Calculated maximum shift of a host atom and outward shift of the neighbours of point defects in crystals that contain cadmium

This page collects calculated maximum shift of a host atom and outward shift of the neighbours for 10 point defects in crystals that contain cadmium. The calculations used MACE-MPA-0 as implemented in MACE.

```
crystal     crystal structure                                             defect  max. shift of a host atom (Å)  mean outward shift of neighbours (Å)
Cd6Se5S                    Cm         Se vacancy (site 5 of 5), cell of 23 atoms                          0.803                                -0.285
Zn5Cd2O7                  R3m          O vacancy (site 6 of 7), cell of 41 atoms                          0.530                                -0.172
Zn3CdS4                  P3m1   Cd-on-S antisite (site 1 of 4), cell of 32 atoms                          0.421                                 0.254
SrCaCd4P4                C2/m         Cd vacancy (site 1 of 2), cell of 29 atoms                          0.313                                 0.052
CdTe                 wurtzite                Te-on-Cd antisite, cell of 36 atoms                          0.245                                 0.164
MgCd5Se3S3               P3m1         Cd vacancy (site 5 of 5), cell of 35 atoms                          0.210                                -0.082
Cd2HgTe3                I-4m2                       Hg vacancy, cell of 29 atoms                          0.205                                -0.204
ZnCdO2                 P4/mmm                       Cd vacancy, cell of 31 atoms                          0.138                                 0.051
Mg6CdFeO8              P4/mmm  Fe-on-Mg antisite (site 3 of 3), cell of 32 atoms                          0.069                                 0.035
ZnCd5O6                 P-3m1          O vacancy (site 1 of 3), cell of 35 atoms                          0.052                                -0.043
```

The Se vacancy in Cd6Se5S has the largest maximum shift of a host atom, at 0.803 Å. The O vacancy in ZnCd5O6 has the smallest, at 0.052 Å. In this set, the outward shift of the neighbours does not follow the maximum shift of a host atom in any clear way. Among the 3 crystals that contain sulfur, the maximum shift of a host atom averages 0.478 Å. The other crystals average 0.222 Å.